For this table I ran VASP with optB86b-vdW+U on 10 crystals that contain oxygen and took their mean nearest-neighbour distance and band gap from the output.

| crystal | structure | mean nearest-neighbour distance (Å) | band gap (eV) |
|---|---|---|---|
| SiGe6O8 | F-43m | 1.8497 | 2.381 |
| LiGaO2 | P4mm | 1.8978 | 0.000 |
| InCuO2 | P6_3/mmc | 1.9260 | 0.501 |
| SiSn6O8 | F-43m | 1.9569 | 1.405 |
| GaInO2 | P4mm | 2.0430 | 0.000 |
| GaAgO2 | P4/mmm | 2.0741 | 0.000 |
| MgZnO2 | P-3m1 | 2.0914 | 3.220 |
| BaTiSnPbO6 | Pm | 2.1217 | 2.184 |
| BaSn2PbO6 | Pmm2 | 2.1940 | 0.861 |
| CeO2 | fluorite | 2.3704 | 2.268 |

As far as I can tell, knowing the band gap of a crystal in this set tells you little about its mean nearest-neighbour distance. Of all the crystals here, CeO2 has the largest mean nearest-neighbour distance, 2.3704 Å, and SiGe6O8 the smallest mean nearest-neighbour distance, 1.8497 Å.